The 6 crystals that contain aluminium in the following table were each treated with PET-OMAD-S in UPET 0.3.1, and the table shows the calculated formation energy, minimum optical phonon frequency and linear thermal expansion coefficient at 300 K.

```
crystal     structure  formation energy (eV/atom)  min. optical phonon at Γ (cm⁻¹)  linear thermal expansion at 300 K (×10⁻⁶/K)
Al2GaP3          P3m1                      -0.512                            77.54                                            3
ScAl2N3          P3m1                      -1.480                           129.21                                            3
Al5Mo          P6_322                      -0.228                           143.81                                           10
Al2Au    antifluorite                      -0.441                           221.38                                           12
Al2AsP           R-3m                      -0.302                           117.78                                           12
BaAl4          I4/mmm                      -0.220                            70.82                                           19
```

Crystals with a larger linear thermal expansion coefficient at 300 K tend to have a higher formation energy as well, although the trend is not perfect. Al2Au and Al5Mo go against this tendency. The linear thermal expansion coefficient at 300 K is larger for Al2Au (12 ×10⁻⁶/K) than for Al5Mo (10 ×10⁻⁶/K), whereas the formation energy of Al2Au, -0.441 eV/atom, is lower than that of Al5Mo, -0.228 eV/atom.